We ran PBE calculations in GPAW for 10 films that contain tantalum, and the table shows the resulting mean nearest-neighbour distance and surface energy.

```
crystal	crystal structure	film	mean nearest-neighbour distance (Å)	surface energy (J/m²)
Ti3Ta2NbC6(100)	C2/m	9.3 Å	2.1367	3.5
TaNb2C3(001)	Immm	9.5 Å	2.1711	2.9
TaCo3(111)	Cu3Au type	4.2 Å	2.4499	2.6
TaP(11-20)	WC type	8.3 Å	2.4979	2.5
TaV(100)	Cmmm	8.0 Å	2.6182	2.4
Ta3Nb(010)	Cmmm	9.4 Å	2.7790	2.3
TiTaRu2(110)	P4/mmm	8.8 Å	2.6372	2.2
TaWSi4(100)	C2/m	8.0 Å	2.5797	2.1
TiTa2C3(010)	Immm	8.9 Å	2.1333	1.5
TaTlS3(010)	Pnma	3.5 Å	2.4084	0.2
```

The mean nearest-neighbour distance spans from 2.1333 Å for TiTa2C3(010) up to 2.7790 Å for Ta3Nb(010). The mean nearest-neighbour distance does not follow the surface energy in any obvious pattern within this set.